Crystals that contain niobium: minimum optical phonon frequency and density

This table presents the minimum optical phonon frequency and density of 15 crystals that contain niobium. The values were computed with MACE-MPA-0 using MACE.

```
crystal	min. optical phonon at Γ (cm⁻¹)	density (g/cm³)
Hf2Ta3Nb2C7 (I4mm)	70.03	12.0
NbMo3 (R-3m)	157.65	9.7
NbMo2N3 (P-3m1)	72.68	8.8
TaNbAs4 (Cm)	118.44	8.7
NbRuN2 (P3m1)	48.78	7.4
Ta5NbFe2S12 (P321)	59.94	7.4
SrNb2Pb3O9 (P-3m1)	-138.20	7.0
Zr2HfNbO8 (I-4)	89.65	7.0
Ti2NbN3 (C2/m)	111.77	6.4
Nb3Co2Ni2Si5 (Pmm2)	62.86	6.1
Hf2Ti5NbSi8 (Pmm2)	-64.40	6.1
Ba2NbSbO6 (Amm2)	-74.25	6.1
Nb5P6 (P6_3/mcm)	40.99	6.0
NbIn2SbO8 (Cm)	-58.48	5.4
Li2NbOsN6 (R-3)	-179.04	5.1
```

A higher minimum optical phonon frequency is usually accompanied by a higher density in this table. Not every pair follows the trend. Nb5P6, whose minimum optical phonon frequency is higher than that of SrNb2Pb3O9 (40.99 cm⁻¹ versus -138.20 cm⁻¹), has a density of 6.0 g/cm³, which is lower than the 7.0 g/cm³ found for SrNb2Pb3O9. Similarly, whereas Ti2NbN3 has a higher minimum optical phonon frequency than NbRuN2 (111.77 cm⁻¹ and 48.78 cm⁻¹ respectively), the density of Ti2NbN3 is lower than that of NbRuN2, with values of 6.4 g/cm³ and 7.4 g/cm³. The negative entries among the phonon frequencies represent imaginary modes, and a structure that has them is not stable in the form for which they were computed.